**Crystals of space group P-3m1 that contain oxygen compared by volume per atom, elastic constant C33, elastic constant C13 and elastic constant C44**

MACE calculations at the MACE-MPA-0 level gave the volume per atom, elastic constant C33, elastic constant C13 and elastic constant C44 of the 15 crystals of space group P-3m1 that contain oxygen listed here.

\begin{tabular}{lrrrr}
\hline
crystal & volume per atom (Å³) & C33 (GPa) & C13 (GPa) & C44 (GPa) \\
\hline
Sr3Ti2SnO9 & 12.7 & 282.6 & 98.38 & 98.1 \\
Y2GaInO6 & 14.5 & 214.6 & 72.32 & 42.7 \\
BaAu2SnO4 & 19.6 & 160.7 & 49.19 & 11.9 \\
W2MoO9 & 14.4 & 282.1 & 158.52 & 179.0 \\
Cu2GeSnO4 & 13.7 & 278.2 & 89.23 & 19.9 \\
Ba3ZrTi2O9 & 13.8 & 284.5 & 91.25 & 90.2 \\
KBa2Ta3O9 & 13.8 & 261.4 & 119.43 & 97.5 \\
Sr2Li2Mg2O5 & 12.1 & 204.2 & 55.87 & 75.1 \\
SrTiAl2O6 & 11.5 & 305.9 & 131.67 & 96.6 \\
Rb3Cr2AgO8 & 18.7 & 57.8 & 13.54 & 5.1 \\
MgCu2SiO4 & 10.9 & 302.6 & 98.99 & 38.0 \\
SrPbO2 & 17.9 & 174.7 & 34.86 & 20.6 \\
YScTi2O6 & 12.3 & 248.6 & 125.18 & 67.6 \\
LaLuSc2O6 & 14.2 & 202.6 & 108.17 & 80.0 \\
NbV2O6 & 10.0 & 279.8 & 183.32 & 122.5 \\
\hline
\end{tabular}

The largest volume per atom belongs to BaAu2SnO4, the smallest to NbV2O6. Crystals with a larger volume per atom mostly have a lower elastic constant C33. One exception: W2MoO9 has a larger volume per atom than Sr2Li2Mg2O5 (14.4 Å³ against 12.1 Å³), while its elastic constant C33 is higher (282.1 GPa against 204.2 GPa).